## Calculated ionisation energy and minimum direct gap for films with (100) faces

Values of ionisation energy and minimum direct gap for 16 films with (100) faces follow. They were calculated with HSE06@PBE in GPAW. All calculations used structures relaxed earlier with PBEsol.

| crystal | crystal structure | film | ionisation energy (eV) | minimum direct gap (eV) |
|---|---|---|---|---|
| Ba2CdAs2(100) | Cmc2_1 | 6.8 Å | 3.8 | 1.3 |
| Ga3SbAs2(100) | C2 | 6.2 Å | 5.2 | 0.6 |
| AlIn2SbP2(100) | Imm2 | 8.4 Å | 5.3 | 1.7 |
| Al5As2P3(100) | Imm2 | 7.9 Å | 6.1 | 2.1 |
| AlGa2P3(100) | Imm2 | 3.9 Å | 6.2 | 3.0 |
| HfO2(100) | – | 9 Å, Hf at the surface | 6.2 | 5.0 |
| Zn2CdSeS2(100) | Imm2 | 3.9 Å | 6.5 | 3.3 |
| BaZrS3(100) | Pnma | 14.2 Å | 6.6 | 2.3 |
| In2O3(100) | Pbcn | 15.9 Å | 6.9 | 2.2 |
| MgZnO2(100) | Pmn2_1 | 9.8 Å | 7.2 | 3.9 |
| Ta2O5(100) | Pmmn | 7.7 Å | 7.6 | 5.2 |
| HfSiO4(100) | Pmn2_1 | 4.5 Å | 7.7 | 4.9 |
| SnSiO4(100) | Pmn2_1 | 7.4 Å | 7.9 | 2.2 |
| GaInO3(100) | – | 13 Å, In at the surface | 7.9 | 3.4 |
| Zn2GeSn2O8(100) | C2/m | 5.2 Å | 8.4 | 4.1 |
| GaPO4(100) | I-4 | 4.9 Å | 9.6 | 4.9 |

Ta2O5(100) has the largest minimum direct gap (5.2 eV), Ga3SbAs2(100) the smallest minimum direct gap (0.6 eV). Crystals with a larger minimum direct gap mostly have a higher ionisation energy. The trend does not hold for HfO2(100) and SnSiO4(100). HfO2(100) has the larger minimum direct gap, 5.0 eV against 2.2 eV, but its ionisation energy is lower, 6.2 eV against 7.9 eV. Mean minimum direct gap: 1.3 eV for the 3 crystals that contain arsenic, 3.5 eV for the rest.